### Data on formation energy and maximum atomic spin moment for crystals of four elements

The table lists formation energy and maximum atomic spin moment for 7 crystals of four elements, calculated with PBE in VASP 6.6.1. The mean atomic mass derives from the composition alone and was not part of the calculations.

<table>
<tr><th>crystal</th><th>structure</th><th>mean atomic mass (u)</th><th>formation energy (eV/atom)</th><th>max. spin moment of an atom (μB)</th></tr>
<tr><td>ScMn4Al4Ga4</td><td>I4/mmm</td><td>50.12</td><td>-0.29</td><td>2.0</td></tr>
<tr><td>Mn4CoNi3Ge4</td><td>Pm</td><td>62.11</td><td>-0.23</td><td>3.0</td></tr>
<tr><td>CrMoSiGe</td><td>P2_1</td><td>62.17</td><td>-0.15</td><td>1.4</td></tr>
<tr><td>MnFe4Ni3Pd2</td><td>P4mm</td><td>66.72</td><td>-0.03</td><td>3.5</td></tr>
<tr><td>ScMn3Fe3Sn6</td><td>P6mm</td><td>83.81</td><td>-0.11</td><td>2.4</td></tr>
<tr><td>FeNiPdPt</td><td>Pmm2</td><td>104.01</td><td>-0.13</td><td>3.2</td></tr>
<tr><td>Sr2V2Ir4Ge3</td><td>Cmcm</td><td>114.90</td><td>-0.34</td><td>0.0</td></tr>
</table>

Where the maximum atomic spin moment is larger, the formation energy is mostly higher as well. Against the trend, ScMn4Al4Ga4, although its maximum atomic spin moment (2.0 μB) is larger than that of CrMoSiGe (1.4 μB), has a formation energy of -0.29 eV/atom, which is lower than the -0.15 eV/atom of CrMoSiGe. The maximum atomic spin moment is largest for MnFe4Ni3Pd2 (3.5 μB) and smallest for Sr2V2Ir4Ge3 (0.0 μB).